We calculated volume per atom and density for 16 crystals of the CsCl type. All values come from WC calculations carried out in SIESTA 5.4.2.

| crystal | volume per atom (Å³) | density (g/cm³) |
|---|---|---|
| MnPd | 14.40 | 9.3 |
| TaAg | 17.27 | 13.9 |
| LaAg | 26.42 | 7.8 |
| MgPd | 15.70 | 6.9 |
| InAu | 20.36 | 12.7 |
| LiAg | 15.19 | 6.3 |
| NbPt | 16.69 | 14.3 |
| MgZr | 21.28 | 4.5 |
| FeNi | 11.18 | 8.5 |
| VPt | 14.81 | 13.8 |
| TaPt | 16.62 | 18.8 |
| ScPd | 17.41 | 7.2 |
| RuSi | 12.48 | 8.6 |
| TiNi | 13.01 | 6.8 |
| MnAu | 16.03 | 13.0 |
| LiPt | 12.41 | 13.5 |

- In volume per atom, the table spans from FeNi, at 11.18 Å³, up to LaAg, at 26.42 Å³.
- Sorting the crystals by volume per atom does not bring any clear order into their densities.
- To obtain the density in g/cm³, the mean atomic mass in u is divided by the volume per atom in Å³, and the result is multiplied by 1.6605.
- For TaAg and ScPd, the volume per atom is nearly equal (17.27 Å³ against 17.41 Å³), whereas the density differs markedly (13.9 g/cm³ against 7.2 g/cm³).
- Among the 3 crystals that contain silver, the volume per atom averages 19.63 Å³. For the remaining crystals, the average is 15.57 Å³.